Using the unnamed code with PBEsol, we calculated the band gap and electronic permittivity of 6 crystals of three elements, and the results are collected in the table. Geometries come from an earlier relaxation with PBE. Mean atomic mass is not a calculated result but follows from the chemical formula.

```
crystal          band gap (eV)  electronic relative permittivity  mean atomic mass (u)
PbSb2O6 (P-31m)          1.915                              4.58                  60.7
PbTiO3 (P4mm)            1.896                              6.25                  60.6
SrSb2O6 (P-31m)          2.731                              3.56                  47.5
CaSb2O6 (P-31m)          2.646                              3.70                  42.2
AlCuS2 (I-42d)           1.575                              6.83                  38.7
HfTi3O8 (P-4m2)          2.350                              7.37                  37.5
```

Crystals with a larger band gap mostly have a lower electronic permittivity, though there are exceptions. For HfTi3O8 (band gap 2.350 eV, electronic permittivity 7.37) and PbTiO3 (band gap 1.896 eV, electronic permittivity 6.25), the tendency fails: the larger band gap belongs to HfTi3O8, yet its electronic permittivity is higher. Values of band gap range from 1.575 eV for AlCuS2 up to 2.731 eV for SrSb2O6.